Formation energy, net spin moment per atom and volume per atom for crystals of three elements

The table lists formation energy, net spin moment per atom and volume per atom for 10 crystals of three elements. I calculated all values with PBE+U in VASP.

| crystal | structure | formation energy (eV/atom) | net moment per atom (μB) | volume per atom (Å³) |
|---|---|---|---|---|
| Eu3Co11C4 | P6/mmm | 0.08 | 0.731 | 12.03 |
| Gd3Co2Ni7 | R-3m | -0.30 | 1.467 | 14.69 |
| Gd2InAg2 | P4/mbm | -0.36 | 3.032 | 25.04 |
| Gd5Si2B8 | P4/mbm | -0.61 | 2.389 | 14.63 |
| EuPd3P | P4/nmm | -0.80 | 1.389 | 18.76 |
| Co2S3O8 | C2/c | -1.50 | 0.000 | 15.13 |
| Cr2Fe2O7 | C2/m | -1.70 | 1.273 | 12.14 |
| Ba3Co2O5 | Immm | -2.24 | 0.000 | 16.87 |
| Na5NiF8 | C2/m | -2.68 | 0.214 | 14.62 |
| Sr2Mn3F10 | C2/m | -3.40 | 0.000 | 14.44 |

The net spin moment per atom and the formation energy tend to rise together in this table. Compare Gd5Si2B8 and Eu3Co11C4. The net spin moment per atom of Gd5Si2B8 is larger (2.389 μB against 0.731 μB), but its formation energy, -0.61 eV/atom, is lower than that of Eu3Co11C4, 0.08 eV/atom. I split the table: 3 crystals contain gadolinium, with a mean net spin moment per atom of 2.296 μB. The rest have a mean of 0.515 μB.